# Computed values of mean nearest-neighbour distance, minimum optical phonon frequency, maximum zone-centre phonon frequency without LO shift and density for crystals of space group P4/mmm

Listed here are 14 crystals of space group P4/mmm together with their mean nearest-neighbour distance, minimum optical phonon frequency, maximum zone-centre phonon frequency without LO shift and density, each value having been calculated at the PET-OMat-S level in UPET.

| crystal | mean nearest-neighbour distance (Å) | min. optical phonon at Γ (cm⁻¹) | max. phonon at Γ, no LO shift (cm⁻¹) | density (g/cm³) |
|---|---|---|---|---|
| TiAlC2 | 2.15 | 227 | 626.09 | 4.10 |
| Ti2CN | 2.14 | 295 | 608.59 | 5.12 |
| Ba2NbAlSe6 | 2.74 | −86 | 214.59 | 5.35 |
| Y2NiSiO6 | 1.95 | −130 | 892.43 | 5.74 |
| VCoSi2 | 2.50 | 134 | 397.26 | 5.83 |
| ZrPbSeO2 | 2.40 | −174 | 379.80 | 7.03 |
| VPb2AsO6 | 2.12 | −130 | 492.65 | 8.49 |
| LaRu2BiO6 | 2.15 | −268 | 695.05 | 8.50 |
| FeCo2Ni | 2.49 | 184 | 274.70 | 8.76 |
| CoNiMo2 | 2.56 | 122 | 232.07 | 9.69 |
| HfGeN2 | 2.25 | −214 | 502.21 | 9.73 |
| HfNbNi2 | 2.69 | 93 | 197.17 | 10.57 |
| HgPd | 2.89 | 113 | 148.24 | 14.08 |
| PtW | 2.74 | 101 | 154.31 | 20.18 |

Of all the entries, Ti2CN shows the highest minimum optical phonon frequency (295 cm⁻¹) and LaRu2BiO6 the lowest (−268 cm⁻¹). Within this set, the density does not follow the minimum optical phonon frequency in any recognizable way. For the 4 crystals that contain oxygen, the minimum optical phonon frequency averages −176 cm⁻¹. The other crystals have a mean value of 97 cm⁻¹. By the usual convention, the table reports imaginary phonon frequencies as negative values, so any negative entry marks the structure as unstable in this form. Such calculations leave open whether every crystal listed can be made. Some exist only on paper.